The table below lists the maximum atomic spin moment and gap between filled and empty levels of 10 point defects in crystals that contain sulfur, all calculated with LDA in SIESTA. Structure relaxation was done separately, with r2SCAN, ahead of the calculations reported here.

```
crystal,crystal structure,defect,max. spin moment of an atom (μB),gap between filled and empty levels (eV)
NaCrS2,R-3m,"S vacancy, cell of 27 atoms",3.11,0.1
ZnS,wurtzite,"V-doped, cell of 48 atoms",2.65,0.0
CdCu2SnS4,I-42m,"Cd vacancy, cell of 31 atoms",0.00,0.0
Na4SeSO8,F222,"F-doped, cell of 28 atoms",0.24,0.5
Na2SO4,Fddd,"F-doped, cell of 28 atoms",0.39,0.8
CdS,zinc blende,"Pd-doped, cell of 32 atoms",0.86,0.0
CuCSN,R3m,"Mn-doped, cell of 32 atoms",3.49,0.0
SrS,rock salt,"P-doped, cell of 54 atoms",0.57,0.0
ZnGa2S4,I-4,"Cl-doped, cell of 35 atoms",0.38,0.0
BaC2S2N2,C2/c,"N vacancy, cell of 27 atoms",0.58,0.0
```

At the top end of the maximum atomic spin moment range sits Mn-doped CuCSN with 3.49 μB, and at the bottom end sits the Cd vacancy in CdCu2SnS4 with 0.00 μB. There is no obvious link between maximum atomic spin moment and gap between filled and empty levels among these crystals.